### Computed change in volume per atom and distance to the site's neighbours of point defects in crystals that contain germanium

The values of change in volume per atom and distance to the site's neighbours shown here for 8 point defects in crystals that contain germanium come from SevenNet-l3i5 calculations carried out in SevenNet.

| crystal | crystal structure | defect | change in volume (%) | mean distance to neighbours (Å) |
|---|---|---|---|---|
| CaCdGeP2 | P6_3mc | Sr-doped, cell of 40 atoms | 1.04 | 3.048 |
| WSiGe | C2/m | Sb-doped, cell of 36 atoms | 1.41 | 2.777 |
| SiGe3Sn4 | P3m1 | 25% In, +3% biaxial strain in the (0001) plane | 0.43 | 2.754 |
| SiGe | P3m1 | 4.17% B | -1.84 | 2.108 |
| ZnGeO3 | R-3 | 25% Ga | 1.37 | 2.004 |
| Ge3N4 | Fd-3m | 3.12% C | 0.15 | 1.969 |
| Zr3GeO8 | I-42m | Ta-doped, cell of 24 atoms | -0.96 | 1.934 |
| Si5GeN8 | Pm | 6.25% C | 1.51 | 1.797 |

Of all the entries, Si5GeN8 with 6.25% C comes out with the largest change in volume per atom (1.51 %) and SiGe with 4.17% B with the smallest change in volume per atom (-1.84 %). Across these crystals, the change in volume per atom and the distance to the site's neighbours do not appear to be related in any obvious way.